**Calculated density and volume per atom of crystals of two elements**

We calculated the density and volume per atom for 18 crystals of two elements with r2SCAN in VASP. The results are given in the table. The column for mean atomic mass did not come from the calculations. It was worked out from the formula.

```
crystal             density (g/cm³)  volume per atom (Å³)  mean atomic mass (u)
FePt (P4/mmm)                  15.0                  13.9                125.46
Ta2C (CdI2 type)               15.0                  13.8                124.64
PtBi (NiAs type)               14.6                  23.1                202.03
YbPd (CsCl type)               11.1                  20.9                139.74
PbO2 (P6/mmm)                   9.7                  13.7                 79.73
Ti3Au (I4/mmm)                  8.5                  16.7                 85.14
Ta2O5 (Pmmm)                    8.0                  13.1                 63.13
WSi2 (Pnnm)                     6.9                  19.4                 80.00
MoSi2 (P6_222)                  6.3                  13.3                 50.71
Ti3Se (Cu3Au type)              5.9                  15.8                 55.64
SnS (Pnma)                      4.9                  25.5                 75.38
MoS2 (P6_3/mmc)                 4.7                  19.0                 53.36
TaSi2 (Pn-3m)                   4.4                  29.7                 79.04
SiSe3 (P6_3/mmc)                4.3                  25.4                 66.25
Ba2H (I4/mmm)                   4.2                  36.6                 91.89
RbBr (CsCl type)                3.9                  35.2                 82.69
KI (rock salt)                  3.1                  44.6                 83.00
SrMg3 (P-6m2)                   2.3                  29.3                 40.13
```

Reading down the column, we found the largest volume per atom for KI (44.6 Å³) and the smallest volume per atom for Ta2O5 (13.1 Å³). The table showed a tendency for the density to be lower in crystals whose volume per atom was larger.

This did not hold for PtBi and MoSi2. Although the volume per atom was larger for PtBi (23.1 Å³) than for MoSi2 (13.3 Å³), the density of PtBi (14.6 g/cm³) was higher than that of MoSi2 (6.3 g/cm³). We found PtBi to be denser than MoSi2 even though its volume per atom was larger. Its mean atomic mass was 202.03 u, compared with 50.71 u for MoSi2. Because density is the ratio of these two quantities, the heavier atoms of PtBi accounted for the result.